# Calculated minimum direct gap and mean nearest-neighbour distance for a set of single layers

SIESTA calculations with PBE give the minimum direct gap and mean nearest-neighbour distance of the 16 single layers listed here.

```
crystal    minimum direct gap (eV)  mean nearest-neighbour distance (Å)
SiF4                           6.7                               1.6978
BP                             0.9                               1.8792
CdSnO2                         2.8                               2.2407
SnPbO2                         2.5                               2.3139
Mo2Se3S                        1.5                               2.4937
HfS2                           2.0                               2.5580
CaZnCl4                        4.5                               2.5638
WSe2                           1.6                               2.5878
Sn4SeS7                        1.4                               2.6338
YCl3                           5.0                               2.6565
PtTe2                          1.1                               2.7346
Pb2SeS                         1.5                               2.7992
ScSbTeSe2                      1.4                               2.8365
GeSb2Te4                       0.5                               3.0127
CdI2                           2.7                               3.0462
PbBr2                          3.2                               3.0928
```

The mean nearest-neighbour distance is largest for PbBr2, at 3.0928 Å, and smallest for SiF4, at 1.6978 Å. The minimum direct gap appears unrelated to the mean nearest-neighbour distance within this set. HfS2 and CaZnCl4 have nearly the same mean nearest-neighbour distance (2.5580 Å and 2.5638 Å) but clearly different minimum direct gaps (2.0 eV and 4.5 eV).